For each of 6 crystals that contain gallium, we calculated the static permittivity, formation energy, minimum direct gap and electronic permittivity with r2SCAN, using the unnamed code.

| crystal | structure | static relative permittivity | formation energy (eV/atom) | minimum direct gap (eV) | electronic relative permittivity |
|---|---|---|---|---|---|
| Ga2AsP | Pmn2_1 | 12.4 | -0.4852 | 1.580 | 10.4 |
| AlGa2As2P | P3m1 | 11.8 | -0.5424 | 1.552 | 9.7 |
| GaCuSiSe4 | I-4 | 9.8 | -0.5456 | 1.881 | 7.5 |
| Ga2TeS2 | I4_1md | 8.4 | -0.7143 | 2.602 | 5.8 |
| LiGaSeS | I2_12_12_1 | 7.7 | -1.1317 | 3.149 | 5.0 |
| Al2Ga2SnO8 | C2/m | 9.0 | -2.4780 | 3.754 | 3.3 |

In this table the ranking by electronic permittivity and the ranking by formation energy agree for every crystal. Of all the crystals in the table, Ga2AsP has the highest formation energy (-0.4852 eV/atom) and Al2Ga2SnO8 has the lowest formation energy (-2.4780 eV/atom).